# Table of densities of states near the Fermi level for crystals that contain nitrogen

The following 9 crystals that contain nitrogen are shown with densities of states near the Fermi level. The calculations used LDA and were run in CP2K. The structures were relaxed with PBEsol before these calculations. The mean atomic mass was not calculated with the other values. It is taken from the formula.

```
crystal    structure  DOS within 0.2 eV of the Fermi level (states/eV per atom)  mean atomic mass (u)
B2AsN           C2/m                                                      0.131                  27.6
ScN        rock salt                                                      0.032                  29.5
GaAsN2         P-4m2                                                      0.226                  43.2
Fe4N           P-43m                                                      1.252                  47.5
YScIn2N4      P4/mmm                                                      0.014                  52.4
Zr3MoN4         Cmmm                                                      0.316                  53.2
Sc2InBiN4     P4/mmm                                                      0.120                  58.7
Ga3As2N         P3m1                                                      0.101                  62.2
LaFe2AsN        Cmcm                                                      0.584                  67.9
```

The mean atomic mass and the density of states near the Fermi level show no clear relation here.